Table: formation energy, density and volume per atom of crystals that contain sulfur

Using SevenNet at the SevenNet-l3i5 level, we calculated the formation energy, density and volume per atom of 13 crystals that contain sulfur. The values are listed below. No calculation was needed for the mean atomic mass, which is obtained from the formula.

```
crystal	formation energy (eV/atom)	density (g/cm³)	mean atomic mass (u)	volume per atom (Å³)
TlBiSeS (P4/mmm)	-0.243	7.887	131.10	27.6
Pb4TeSe2S (P2_1/m)	-0.516	7.780	143.30	30.6
SnPbSeS (P4/mmm)	-0.481	6.631	109.24	27.4
Ca2Ir2S5O (Amm2)	-0.890	5.792	64.09	18.4
La4SeS3O4 (Cm)	-2.651	5.503	66.23	20.0
MoSBr (F-43m)	-0.831	5.362	69.30	21.5
Zn7HgSe7S (Pm)	-0.640	5.353	77.69	24.1
Zn3CdS3O (Amm2)	-0.758	4.295	52.59	20.3
Mn2ZnS4 (spinel)	-0.617	4.285	43.36	16.8
RbLaTi2S6 (P4/mmm)	-1.430	3.836	51.25	22.2
Mg3Te2S (P3m1)	-1.007	3.280	60.03	30.4
SiGePbS6 (P2)	-0.132	2.753	55.59	33.5
ZrSiGeS6 (P2)	-0.553	2.089	42.70	33.9
```

If the crystals are compared in pairs, the one with the higher density usually also has the higher mean atomic mass. Compare Ca2Ir2S5O with Zn7HgSe7S: Ca2Ir2S5O has the higher density (5.792 g/cm³ against 5.353 g/cm³) but the lower mean atomic mass (64.09 u against 77.69 u). Although the atoms of Zn7HgSe7S are heavier, it is the less dense of the two because they take up more room: a volume per atom of 24.1 Å³ against 18.4 Å³ for Ca2Ir2S5O. Since density is the mean atomic mass divided by the volume per atom, this accounts for the difference. Mn2ZnS4 and SiGePbS6 also go against the trend. The density of Mn2ZnS4 is higher than that of SiGePbS6 (4.285 g/cm³ and 2.753 g/cm³ respectively), but the mean atomic mass of Mn2ZnS4, at 43.36 u, is lower than the 55.59 u found for SiGePbS6. The volume per atom of SiGePbS6 is 33.5 Å³, compared with 16.8 Å³ for Mn2ZnS4. Density is the mean atomic mass over the volume per atom, so the extra room taken by the atoms of SiGePbS6 outweighs their greater mass and makes it the less dense crystal. Averaged over the 5 crystals that contain selenium, the density is 6.631 g/cm³. The remaining crystals average 3.962 g/cm³.